For 12 crystals of three elements, the Young's modulus, longitudinal speed of sound and transverse speed of sound were calculated with Stillinger-Weber in LAMMPS. The results are listed in the table below.

```
crystal          Young's modulus (GPa)  longitudinal speed of sound (km/s)  transverse speed of sound (km/s)
Cd6SeS5 (P31m)                      98                               4.748                              2.82
Cd2SeS (P3m1)                       89                               4.448                              2.60
ZnHgS2 (R3m)                        76                               4.502                              2.14
ZnHg2S3 (P3m1)                      74                               4.198                              2.02
Zn6SeS5 (P-4m2)                     68                               5.145                              2.42
HgCdSe2 (P3m1)                      64                               3.492                              1.88
Zn5HgS6 (P3m1)                      62                               4.735                              2.17
Hg5Se2S3 (Cm)                       59                               3.370                              1.66
ZnHg4Se5 (R3m)                      53                               3.227                              1.60
ZnCd3Te4 (Pm)                       53                               3.525                              1.87
Cd5HgTe6 (P31m)                     50                               3.300                              1.74
Hg4TeSe3 (P3m1)                     45                               2.929                              1.43
```

With some exceptions, the crystals with higher longitudinal speeds of sound are also those with higher transverse speeds of sound. Compare Zn5HgS6 (longitudinal speed of sound 4.735 km/s, transverse speed of sound 2.17 km/s) with Cd2SeS (longitudinal speed of sound 4.448 km/s, transverse speed of sound 2.60 km/s). The longitudinal speed of sound is higher for Zn5HgS6, but the transverse speed of sound is lower, contrary to the tendency. Similar longitudinal speeds of sound do not imply similar transverse speeds of sound. Cd6SeS5 has a longitudinal speed of sound of 4.748 km/s and Zn5HgS6 one of 4.735 km/s, yet their transverse speeds of sound are 2.82 km/s and 2.17 km/s.